# Density of states near the Fermi level and Fermi velocity of crystals that contain tantalum

We calculated the density of states near the Fermi level and Fermi velocity of 9 crystals that contain tantalum. The method was LDA. The program was ABINIT. The results are collected in the table below. All structures had been relaxed in advance. That relaxation used PBEsol, a different method. The mean atomic mass was not computed by the program. It is simply worked out from the formula.

| crystal | structure | DOS within 0.2 eV of the Fermi level (states/eV per atom) | mean Fermi velocity (×10⁵ m/s) | mean atomic mass (u) |
|---|---|---|---|---|
| TaVRuW | F-43m | 0.62 | 3.05 | 129 |
| TaNbRuW | F-43m | 0.52 | 3.32 | 140 |
| TaNiSi | half-Heusler | 0.73 | 3.84 | 89 |
| TaMoC2 | P-3m1 | 0.57 | 3.90 | 75 |
| TaRuWMo | F-43m | 0.78 | 3.97 | 140 |
| TaNbC2 | P-3m1 | 0.46 | 4.18 | 74 |
| TaWMo2 | Cmm2 | 0.45 | 7.10 | 139 |
| TaW2 | I4/mmm | 0.37 | 8.35 | 183 |
| TaAs2 | I4/mmm | 0.44 | 9.05 | 110 |

A pattern appears when we sort by Fermi velocity. As the Fermi velocity becomes higher, the density of states near the Fermi level mostly becomes lower. Some crystals may break the pattern. The trend has exceptions, and TaRuWMo and TaNbRuW are one example. TaRuWMo has a higher Fermi velocity than TaNbRuW (3.97 ×10⁵ m/s versus 3.32 ×10⁵ m/s). Still, the density of states near the Fermi level of TaRuWMo is higher (0.78 states/eV per atom versus 0.52 states/eV per atom). The table contains 3 crystals that contain ruthenium. For these, the mean Fermi velocity comes to 3.45 ×10⁵ m/s. For all others it comes to 6.07 ×10⁵ m/s.